Table of crystals that contain tin with their mean nearest-neighbour distance and net spin moment per atom

The table lists the mean nearest-neighbour distance and net spin moment per atom of 6 crystals that contain tin, calculated with WC in SIESTA. We take the mean atomic mass from the chemical formula. No calculation is needed for it.

| crystal | mean nearest-neighbour distance (Å) | net moment per atom (μB) | mean atomic mass (u) |
|---|---|---|---|
| FeCu2SnS4 (Fmm2) | 2.294 | 0.0 | 53.7 |
| CoCu2SnS4 (Fmm2) | 2.264 | 0.0 | 54.1 |
| Co3SnC (Pm-3m) | 2.065 | 0.3 | 61.5 |
| Fe3Sn (Fm-3m) | 2.585 | 1.7 | 71.6 |
| CoNi2Sn (F-43m) | 2.534 | 0.2 | 73.8 |
| LaFe3Sn2 (P6/mmm) | 2.740 | 1.0 | 90.6 |

On average, the net spin moment per atom is 0.9 μB for the 3 crystals that contain iron and 0.2 μB for the rest. As a rule, the mean atomic mass is higher where the net spin moment per atom is larger. Co3SnC runs against this tendency: its net spin moment per atom is larger than that of CoNi2Sn (0.3 μB against 0.2 μB), yet its mean atomic mass is lower (61.5 u against 73.8 u).